**Crystals that contain oxygen compared by net spin moments per atom**

Below are net spin moments per atom of 14 crystals that contain oxygen, calculated with SCAN using VASP 6.6.1. Only the mean atomic mass is not a calculated value. It follows from the formula.

<table>
<tr><th>crystal</th><th>structure</th><th>mean atomic mass (u)</th><th>net moment per atom (μB)</th></tr>
<tr><td>LiCrO2</td><td>C2/m</td><td>22.7</td><td>0.000</td></tr>
<tr><td>MnCO3</td><td>R-3c</td><td>23.0</td><td>1.000</td></tr>
<tr><td>MgCr2O4</td><td>spinel</td><td>27.5</td><td>0.857</td></tr>
<tr><td>NbV3O8</td><td>Cmmm</td><td>31.1</td><td>0.333</td></tr>
<tr><td>LaTiAl2O6</td><td>P-3m1</td><td>33.7</td><td>0.100</td></tr>
<tr><td>CrO</td><td>P4_2/mmc</td><td>34.0</td><td>0.000</td></tr>
<tr><td>Sr2CrMoO6</td><td>P4/mmm</td><td>41.9</td><td>0.259</td></tr>
<tr><td>Sr2TiRuO6</td><td>I4/m</td><td>42.0</td><td>0.200</td></tr>
<tr><td>Pr2V2O7</td><td>Fd-3m</td><td>45.1</td><td>0.545</td></tr>
<tr><td>LaFeO3</td><td>cubic perovskite</td><td>48.6</td><td>0.851</td></tr>
<tr><td>Sr2CrWO6</td><td>P4/mmm</td><td>50.7</td><td>0.259</td></tr>
<tr><td>Sr2NiWO6</td><td>Fm-3m</td><td>51.4</td><td>0.200</td></tr>
<tr><td>Sr2HfRuO6</td><td>I4/m</td><td>55.1</td><td>0.000</td></tr>
<tr><td>SrNiWPbO6</td><td>F-43m</td><td>63.3</td><td>0.200</td></tr>
</table>

There is no clear relation between the mean atomic mass and the net spin moment per atom in this table. The mean atomic mass of LiCrO2 and MnCO3 is nearly the same, 22.7 u vs 23.0 u, while the net spin moment per atom is 0.000 μB vs 1.000 μB. Calculations like these don't show whether all of these crystals can be made, and some exist only on paper.